The band gaps of crystals that contain nitrogen, as calculated

The following table holds calculated values of the band gaps for 10 crystals that contain nitrogen. The calculations were done with PBEsol0 in the unnamed code. The calculations were done on structures that had previously been relaxed with r2SCAN. The mean atomic mass is listed for reference. It follows from the formula and is not a result of the calculations.

```
crystal    structure  band gap (eV)  mean atomic mass (u)
TaN           I4_1md            1.5                    97
GaInN2        Pmn2_1            2.0                    53
Sc2GaN3        P-3m1            2.5                    34
YSc2In2N5       Imm2            2.7                    48
GaInBN3         P3m1            2.7                    40
YGaBN3          P3m1            3.2                    35
YScIn2N4        R-3m            3.6                    52
ScGaBN3         P3m1            3.9                    28
ScAlGa4N6         Cm            4.3                    36
AlGaBN3         P3m1            4.8                    25
```

The band gap is largest for AlGaBN3 (4.8 eV) and smallest for TaN (1.5 eV). The mean atomic mass and the band gap broadly run in opposite directions: the crystals with a higher mean atomic mass mostly have a smaller band gap. Against this tendency, YScIn2N4 has a higher mean atomic mass than Sc2GaN3 (52 u against 34 u) and still a larger band gap (3.6 eV against 2.5 eV). The mean atomic mass is almost equal for GaInN2 (53 u) and YScIn2N4 (52 u), whereas the band gap differs clearly, at 2.0 eV against 3.6 eV.